**Computed maximum shift of a host atom, outward shift of the neighbours and defect formation energy across a set of point defects in crystals that contain carbon**

All values of maximum shift of a host atom, outward shift of the neighbours and defect formation energy in this table come from PET-MAD-S 1.6 calculations performed with UPET on 13 point defects in crystals that contain carbon.

```
crystal	crystal structure	defect	max. shift of a host atom (Å)	mean outward shift of neighbours (Å)	defect formation energy (eV)
WMoC	P2_12_12	C vacancy (next to 4 Mo and 2 W), cell of 23 atoms	0.0	0.0	1.2
Si2GeSnC4	Pm	C vacancy (next to 1 Ge, 1 Si and 2 Sn), cell of 31 atoms	0.2	0.0	0.6
ZrTaAlC	P-3m1	Al vacancy, cell of 31 atoms	0.1	0.0	3.0
HfNbCN	R3m	Nb-on-Hf antisite, cell of 28 atoms	0.0	0.0	1.2
Hf2TiCN2	Imm2	Hf-on-Ti antisite, cell of 30 atoms	0.0	0.0	0.0
V2C	CdI2 type	V vacancy, +2.25% biaxial strain in the (0001) plane, cell of 26 atoms	0.1	0.0	3.7
TiC	rock salt	Ti vacancy, cell of 31 atoms	0.1	0.1	8.9
TiTaCN	R3m	C vacancy, cell of 27 atoms	0.1	0.1	1.2
Sr2Sc2As2C	P-6m2	Sr vacancy, cell of 27 atoms	0.4	0.2	2.0
Si6SnC	R3m	C vacancy, cell of 31 atoms	1.7	0.4	-0.1
Si2Ge5C5	Pm	C vacancy (site 5 of 5), cell of 23 atoms	0.5	0.5	1.0
Si4Ge3C	Amm2	C-on-Si antisite (next to 2 C), cell of 32 atoms	0.6	0.6	3.7
ZnSnTeC	R3m	Te-on-Zn antisite, cell of 28 atoms	0.8	0.8	3.5
```

Splitting the table into the 3 crystals that contain tin and the rest gives mean values of maximum shift of a host atom of 0.9 Å and 0.2 Å, respectively. In most cases, a larger maximum shift of a host atom goes together with a larger outward shift of the neighbours. One deviation concerns the C vacancy in Si2GeSnC4 and the Ti vacancy in TiC, where the maximum shift of a host atom is larger for the C vacancy in Si2GeSnC4 (0.2 Å, compared with 0.1 Å for the Ti vacancy in TiC) but the outward shift of the neighbours of the C vacancy in Si2GeSnC4 (0.0 Å) is smaller than that of the Ti vacancy in TiC (0.1 Å).